The 14 crystals of space group R-3m that contain sulfur in the following table were each treated with MACE-MPA-0 in MACE, and the table shows the calculated formation energy, mean nearest-neighbour distance and density.

\begin{tabular}{lrrr}
\hline
crystal & formation energy (eV/atom) & mean nearest-neighbour distance (Å) & density (g/cm³) \\
\hline
Sn2SO3 & -1.28 & 2.21 & 5.1 \\
Co3PtSiS2 & -0.12 & 2.28 & 8.1 \\
In2Ni3S2 & -0.42 & 2.33 & 6.7 \\
AlAuS2 & -0.71 & 2.36 & 6.0 \\
BeAu4S6 & -0.03 & 2.39 & 6.5 \\
Rh3Sn2S2 & -0.51 & 2.46 & 8.1 \\
Li2Pd3Se8S & -0.31 & 2.54 & 5.4 \\
LiScS2 & -1.77 & 2.60 & 2.7 \\
ScAgS2 & -1.18 & 2.66 & 4.6 \\
CaMgS2 & -1.78 & 2.70 & 2.6 \\
EuZnS2 & -1.25 & 2.70 & 5.6 \\
Pb2SO & -0.74 & 2.76 & 8.6 \\
SrMgS2 & -1.72 & 2.77 & 3.2 \\
Pb5TeSe2S2 & -0.52 & 3.09 & 7.7 \\
\hline
\end{tabular}

Crystals with a higher formation energy tend to have a higher density as well, although the trend is not perfect. The trend does not hold everywhere. Compare BeAu4S6 and Pb2SO, with a formation energy of -0.03 eV/atom and -0.74 eV/atom respectively. Although BeAu4S6 has the higher formation energy, its density of 6.5 g/cm³ is lower than the 8.6 g/cm³ found for Pb2SO. The highest formation energy here is that of BeAu4S6, -0.03 eV/atom, and the lowest is found for CaMgS2, -1.78 eV/atom.